### Results for crystals that contain scandium: effective hole mass and band gap

We calculated the effective hole mass and band gap of 14 crystals that contain scandium with AM05, using VASP 6.6.1, and collect the values below. Band gaps calculated with AM05 are usually smaller than measured ones.

```json
[
  {"crystal": "LuScV2O8", "structure": "I-4m2", "hole mass (mₑ)": 5.176, "band gap (eV)": 2.665},
  {"crystal": "ScNbO4", "structure": "Cmmm", "hole mass (mₑ)": 2.175, "band gap (eV)": 1.959},
  {"crystal": "ScAlGa2O6", "structure": "R3", "hole mass (mₑ)": 2.101, "band gap (eV)": 3.745},
  {"crystal": "ScPS4", "structure": "I-4", "hole mass (mₑ)": 1.589, "band gap (eV)": 1.505},
  {"crystal": "ScAlIn2N4", "structure": "Cm", "hole mass (mₑ)": 1.394, "band gap (eV)": 1.359},
  {"crystal": "ScAl4BN6", "structure": "P3m1", "hole mass (mₑ)": 1.069, "band gap (eV)": 2.360},
  {"crystal": "LaScAl2O6", "structure": "P4/mmm", "hole mass (mₑ)": 0.763, "band gap (eV)": 1.984},
  {"crystal": "Sc2AlIn2N5", "structure": "R-3m", "hole mass (mₑ)": 0.638, "band gap (eV)": 1.324},
  {"crystal": "ScNbPb2O6", "structure": "Amm2", "hole mass (mₑ)": 0.592, "band gap (eV)": 2.771},
  {"crystal": "Sc2Sn2Se5", "structure": "Cm", "hole mass (mₑ)": 0.515, "band gap (eV)": 0.473},
  {"crystal": "YSc2In2N5", "structure": "R-3m", "hole mass (mₑ)": 0.415, "band gap (eV)": 0.639},
  {"crystal": "Y2ScInN4", "structure": "P2/m", "hole mass (mₑ)": 0.398, "band gap (eV)": 0.710},
  {"crystal": "ScAl2GaN4", "structure": "P4/mmm", "hole mass (mₑ)": 0.298, "band gap (eV)": 0.672},
  {"crystal": "YScAl2N4", "structure": "P4/mmm", "hole mass (mₑ)": 0.268, "band gap (eV)": 0.357}
]
```

ScAlGa2O6 reaches the largest band gap in the table (3.745 eV), while YScAl2N4 has the smallest (0.357 eV). Crystals with a larger effective hole mass mostly have a larger band gap as well. Compare ScPS4 and ScNbPb2O6: the effective hole mass is 1.589 mₑ for ScPS4 and 0.592 mₑ for ScNbPb2O6, while the band gap is 1.505 eV and 2.771 eV. Against the tendency, the band gap of ScPS4 is smaller.